# Computed density of states near the Fermi level, change in volume per atom and distance to the site's neighbours of selected gallium-doped crystals

Below are the density of states near the Fermi level, change in volume per atom and distance to the site's neighbours of 11 gallium-doped crystals. The values are results of PBE calculations carried out with GPAW 26.7.0.

```
crystal,crystal structure,defect,DOS within 0.4 eV of the Fermi level (states/eV per atom),change in volume (%),mean distance to neighbours (Å)
LiCd,WC type,"Ga-doped, cell of 36 atoms",0.382,-0.890,2.99
Mo3Ge,Pm-3n,"Ga-doped, cell of 32 atoms",0.520,0.042,2.77
InH2F,P4/mmm,"Ga-doped, cell of 32 atoms",0.054,-2.851,1.77
PdIrGe,P4/nmm,"Ga-doped, cell of 24 atoms",0.717,-0.083,2.54
Cr3Si,Pm-3n,"Ga-doped, cell of 32 atoms",0.712,0.661,2.56
Zr2AlAsTe2,P-4m2,"Ga-doped, cell of 24 atoms",0.218,-0.135,2.80
SiGe4C5,Cm,"Ga-doped, cell of 30 atoms",0.068,0.019,2.07
SiGe3Sn2,P3m1,"Ga-doped, cell of 24 atoms",0.133,-1.985,2.49
BeGeAs2,R3m,"Ga-doped, cell of 28 atoms",0.119,2.942,2.49
LiZn,Fd-3m,"Ga-doped, cell of 32 atoms",0.314,0.298,2.68
Si2Ge3Sn,P3m1,"Ga-doped, cell of 24 atoms",0.117,-2.276,2.47
```

A larger distance to the site's neighbours usually goes together with a higher density of states near the Fermi level in this table. One exception is Ga-doped Zr2AlAsTe2. Its distance to the site's neighbours is larger than that of Ga-doped PdIrGe (2.80 Å against 2.54 Å), but its density of states near the Fermi level, 0.218 states/eV per atom, is lower than that of Ga-doped PdIrGe, 0.717 states/eV per atom. Ga-doped LiCd and Ga-doped Cr3Si also deviate from the trend: Ga-doped LiCd has the larger distance to the site's neighbours (2.99 Å against 2.56 Å), but its density of states near the Fermi level is lower (0.382 states/eV per atom against 0.712 states/eV per atom).